Using PBEsol as implemented in VASP, the Young's modulus, bulk modulus, density of states near the Fermi level and mean nearest-neighbour distance were calculated for 8 crystals of three elements. The results are shown below.

| crystal | Young's modulus (GPa) | bulk modulus (GPa) | DOS within 0.2 eV of the Fermi level (states/eV per atom) | mean nearest-neighbour distance (Å) |
|---|---|---|---|---|
| Al2CuPt (P4/mmm) | 136 | 167.4 | 0.250 | 2.6191 |
| SrVO3 (cubic perovskite) | 299 | 200.7 | 0.315 | 2.0661 |
| Nb3AlCu2 (P4/mmm) | 181 | 171.8 | 0.652 | 2.7360 |
| PtWMo2 (P4/mmm) | 341 | 300.5 | 0.807 | 2.7680 |
| CrMoN2 (P-3m1) | 617 | 379.2 | 0.654 | 2.0531 |
| Zr3TaC4 (Pm-3m) | 465 | 263.1 | 0.214 | 2.3028 |
| TiTaRe2 (P4mm) | 295 | 263.7 | 0.494 | 2.6981 |
| NbAl6Mo (Cmmm) | 235 | 140.1 | 0.399 | 2.6826 |

Looking down the Young's modulus column, the largest value belongs to CrMoN2 (617 GPa) and the smallest to Al2CuPt (136 GPa). If we order the crystals by bulk modulus, the Young's modulus mostly increases along the list as well. A case that runs against it is Al2CuPt, whose bulk modulus of 167.4 GPa exceeds the 140.1 GPa of NbAl6Mo, while its Young's modulus of 136 GPa is lower than the value for NbAl6Mo, 235 GPa. Splitting the table helps: the 3 crystals that contain aluminium average 184 GPa in Young's modulus, while the others average 403 GPa.